The calculations used vdW-DF2 as implemented in SIESTA. They were carried out for 6 crystals that contain tellurium. The table gives the resulting band gaps. Before these calculations, all structures were relaxed with r2SCAN+rVV10. The mean atomic mass is not a result of the calculations. It follows from the formula.

```
crystal   structure  band gap (eV)  mean atomic mass (u)
AlGeTe3       P-31m           1.05                    96
WTe2       P6_3/mmc           0.91                   146
InGeTe3       P-31m           0.28                   114
TlGeTe3       P-31m           0.00                   132
TaMo3Te8       Imm2           0.00                   124
GaGeTe3       P-31m           0.00                   105
```

Sorting the crystals by band gap does not put them in any clear order of mean atomic mass. In the series AlGeTe3 1.05 eV, GaGeTe3 0.00 eV, InGeTe3 0.28 eV, TlGeTe3 0.00 eV, one element moves down its group. The band gap does not change in one direction throughout.